I calculated the formation energy and maximum atomic spin moment of 10 crystals that contain barium with PBE+U, using VASP 6.6.1, and the table lists the results.

| crystal | formation energy (eV/atom) | max. spin moment of an atom (μB) |
|---|---|---|
| Ba3Nb2VO9 (P-3m1) | -3.20 | 2.5 |
| Ba4ZrMn3O12 (R-3m) | -2.83 | 3.0 |
| Ba6TiV5O18 (P1) | -3.00 | 1.8 |
| Ba2VPtO6 (Fm-3m) | -2.34 | 0.4 |
| Ba5Mn4MoO15 (Cmmm) | -2.53 | 3.8 |
| BaV3CoO10 (P-1) | -2.33 | 3.0 |
| Ba5V4O15 (P-3m1) | -2.86 | 0.0 |
| BaCdNi4O8 (Imm2) | -1.23 | 2.0 |
| KBa2Co3O6 (Fmm2) | -1.87 | 1.7 |
| Ba3Mn2IrO9 (R-3m) | -2.33 | 3.7 |

The formation energy ranges from -3.20 eV/atom for Ba3Nb2VO9 to -1.23 eV/atom for BaCdNi4O8. Sorting the crystals by maximum atomic spin moment brings no clear order into their formation energy.